Mean nearest-neighbour distance, density and minimum direct gap of crystals that contain bromine

I calculated the mean nearest-neighbour distance, density and minimum direct gap of 17 crystals that contain bromine with r2SCAN+D3(BJ), running GPAW 26.7.0, and set out the values in the table below. I have included the mean atomic mass for reference. It is taken from the formula, not computed.

| crystal | mean nearest-neighbour distance (Å) | density (g/cm³) | minimum direct gap (eV) | mean atomic mass (u) |
|---|---|---|---|---|
| Mg2BrCl3 (P3m1) | 2.5314 | 2.83 | 5.491 | 39.14 |
| NaBr (rock salt) | 2.9464 | 3.34 | 5.084 | 51.45 |
| LiCuBr2 (P-4m2) | 2.4918 | 4.28 | 2.204 | 57.57 |
| Zn2PBr (P3m1) | 2.3492 | 4.33 | 0.235 | 60.41 |
| SiBr3 (C2/m) | 2.2090 | 3.30 | 4.531 | 66.95 |
| SiBr4 (P-43m) | 2.1998 | 3.26 | 4.038 | 69.54 |
| CuBr (rock salt) | 2.6618 | 6.32 | 1.790 | 71.72 |
| Be4I5Br3 (P1) | 2.2904 | 3.92 | 4.910 | 75.86 |
| CdGeBr6 (R3) | 2.5308 | 4.70 | 1.815 | 83.06 |
| SnBr4 (P-43m) | 2.4543 | 4.01 | 2.402 | 87.67 |
| CdBr2 (R-3m) | 2.7840 | 5.19 | 3.606 | 90.74 |
| TiPbBr6 (P312) | 2.5812 | 4.62 | 1.635 | 91.81 |
| AgBr (rock salt) | 2.8728 | 6.58 | 3.262 | 93.89 |
| ZrPbBr6 (P312) | 2.6846 | 4.62 | 2.927 | 97.23 |
| BiBr3 (P6_322) | 2.8713 | 5.55 | 2.526 | 112.17 |
| MoTe4Br (P-1) | 2.7502 | 6.28 | 1.021 | 114.38 |
| HgBr2 (P4_2/nmc) | 2.6571 | 6.03 | 1.755 | 120.13 |

A higher density goes, in most cases, with a higher mean atomic mass. Consider CuBr and ZrPbBr6. The density is 6.32 g/cm³ for CuBr and 4.62 g/cm³ for ZrPbBr6, so CuBr has the higher density. Its mean atomic mass, however, is lower: 71.72 u, as against 97.23 u. I attribute the lower density of ZrPbBr6 to the room its atoms take up alone: 35.0 Å³ per atom, against 18.9 Å³ in CuBr. This outweighs the greater mean atomic mass of ZrPbBr6. No crystal in the table exceeds AgBr in density (6.58 g/cm³), and none falls below Mg2BrCl3 (2.83 g/cm³). The density hardly distinguishes CuBr from MoTe4Br, being 6.32 g/cm³ and 6.28 g/cm³ respectively. Their mean atomic mass does: 71.72 u for CuBr, 114.38 u for MoTe4Br.